The table below lists the formation energy, volume per atom and density of states near the Fermi level of 8 crystals that contain aluminium, all calculated with vdW-DF3-opt2 in Quantum ESPRESSO 7.5.

| crystal | structure | formation energy (eV/atom) | volume per atom (Å³) | DOS within 0.2 eV of the Fermi level (states/eV per atom) |
|---|---|---|---|---|
| AlB2 | P6/mmm | -0.05 | 8.55 | 0.13 |
| AlCd2Cu5 | I4/mmm | -0.05 | 13.95 | 0.24 |
| AlCu5Hg2 | I4/mmm | 0.02 | 14.21 | 0.25 |
| Zn2AlCu5 | I4/mmm | -0.14 | 12.29 | 0.27 |
| AlCu5Au2 | I4/mmm | -0.10 | 13.37 | 0.29 |
| Ti3Al2W | P4/mmm | -0.31 | 15.96 | 0.67 |
| AlPbTe3 | P-31m | -0.13 | 31.72 | 0.69 |
| Ti2Al | P6_3/mmc | -0.32 | 16.25 | 1.14 |

In general, a higher density of states near the Fermi level goes along with a lower formation energy in this set. The tendency does not hold for every pair. AlCu5Hg2 has the higher density of states near the Fermi level (0.25 states/eV per atom against 0.13 states/eV per atom for AlB2), yet its formation energy of 0.02 eV/atom is higher than that of AlB2, at -0.05 eV/atom. The density of states near the Fermi level ranges from 0.13 states/eV per atom for AlB2 up to 1.14 states/eV per atom for Ti2Al. Averaged over the 4 entries that contain copper, the density of states near the Fermi level is 0.26 states/eV per atom, compared with 0.66 states/eV per atom for the rest.